**Results for crystals that contain zirconium: mean nearest-neighbour distance and density of states near the Fermi level**

Using r2SCAN+rVV10 in the unnamed plane-wave code, we computed the mean nearest-neighbour distance and density of states near the Fermi level of 8 crystals that contain zirconium. The table summarizes these results.

```
crystal	mean nearest-neighbour distance (Å)	DOS within 0.2 eV of the Fermi level (states/eV per atom)
Zr2TaSiC4 (P3m1)	2.04	0.38
ZrSi3Ge2C2 (P3m1)	2.11	0.25
Zr4C3O (Cmmm)	2.31	0.23
ZrWSi2 (P-6m2)	2.46	0.74
ZrPtSi2Ge2 (C2)	2.61	0.48
ZrSiGe (F222)	2.69	0.31
ZrNbTe2S2 (P-6m2)	2.70	0.82
ZrTi5 (P-62m)	2.90	0.99
```

- At 0.99 states/eV per atom, ZrTi5 shows the highest density of states near the Fermi level of the set. Zr4C3O shows the lowest, with 0.23 states/eV per atom.
- Crystals with a higher density of states near the Fermi level tend to have a larger mean nearest-neighbour distance. The trend is not strict.
- An exception appears for Zr2TaSiC4 and Zr4C3O. Their densities of states near the Fermi level are 0.38 states/eV per atom and 0.23 states/eV per atom, so the density of states near the Fermi level of Zr2TaSiC4 is higher. Their mean nearest-neighbour distances are 2.04 Å and 2.31 Å, so the mean nearest-neighbour distance of Zr2TaSiC4 is smaller.
- The trend likewise fails for ZrWSi2 and ZrSiGe. With 0.74 states/eV per atom against 0.31 states/eV per atom, ZrWSi2 has the higher density of states near the Fermi level. The mean nearest-neighbour distance of ZrWSi2 (2.46 Å) is still smaller than that of ZrSiGe (2.69 Å).
- Averaged over the 3 crystals that contain carbon, the density of states near the Fermi level is 0.29 states/eV per atom. The other crystals give a mean of 0.67 states/eV per atom.